The table lists the effective electron mass and band gap of 10 crystals that contain calcium, calculated with LDA in VASP 6.6.1. A prior relaxation with PBEsol provided the crystal structures for these calculations. The mean atomic mass requires no calculation beyond the formula itself. Band gaps from LDA are usually lower than the measured ones.

\begin{tabular}{lrrr}
\hline
crystal & electron mass (mₑ) & band gap (eV) & mean atomic mass (u) \\
\hline
CaZnW2O8 (P2) & 3.211 & 3.161 & 50.1 \\
CaZrAl2O6 (R32) & 1.661 & 3.723 & 28.1 \\
BaCaZr2O6 (Amm2) & 0.761 & 3.305 & 45.6 \\
SrCaH4 (Pmc2\_1) & 0.648 & 2.730 & 22.0 \\
Ca3Zr2HfO9 (Cmmm) & 0.524 & 3.346 & 41.7 \\
BaCaHf2O6 (P4/mmm) & 0.464 & 3.486 & 63.0 \\
Ca2SbCl (P3m1) & 0.323 & 1.225 & 59.3 \\
Ca3PN (Pm-3m) & 0.261 & 0.654 & 33.0 \\
CaPbS2 (R-3m) & 0.254 & 1.540 & 77.8 \\
Ca6Ge2SO (C2/m) & 0.209 & 0.539 & 43.4 \\
\hline
\end{tabular}

In this table, band gap and effective electron mass tend to rise together. Against this tendency, BaCaHf2O6 combines a larger band gap than CaZnW2O8 (3.486 eV against 3.161 eV) with an effective electron mass that is smaller (0.464 mₑ against 3.211 mₑ).

The mean band gap is 3.458 eV among the 3 crystals that contain zirconium and 1.905 eV among the others. Of all entries, CaZrAl2O6 has the largest band gap, 3.723 eV, and Ca6Ge2SO the smallest, 0.539 eV.